We begin with a table of 10 crystals of four elements, giving the density and minimum optical phonon frequency of each as calculated with MACE-MPA-0 in the program MACE.

| crystal | structure | density (g/cm³) | min. optical phonon at Γ (cm⁻¹) |
|---|---|---|---|
| KNa2AuO2 | Imm2 | 4.08 | -45.75 |
| Ta4VCr2N7 | C2/m | 11.70 | -94.19 |
| HfTi5C2N2 | C2 | 6.46 | 142.10 |
| ZnCdCu8O10 | R-3m | 7.05 | -178.57 |
| HfNb2VSi8 | Imm2 | 5.99 | 94.83 |
| Co2NiRu2Si10 | Cm | 5.29 | 69.40 |
| CuAgPdSn | F-43m | 9.79 | 101.25 |
| Sr3Nb2SnO9 | P4/mmm | 5.73 | 10.28 |
| Ba2SrTi3O9 | Pmm2 | 5.51 | -124.61 |
| ZrNbPb2O6 | P4mm | 7.86 | 20.80 |

In this table there is no clear relation between the density and the minimum optical phonon frequency. If any of the tabulated phonon frequencies is negative, we conclude that the structure is not stable in this form, since a negative value here represents an imaginary frequency. Calculations of this sort leave open whether all of these crystals can be made. Some of them exist only on paper.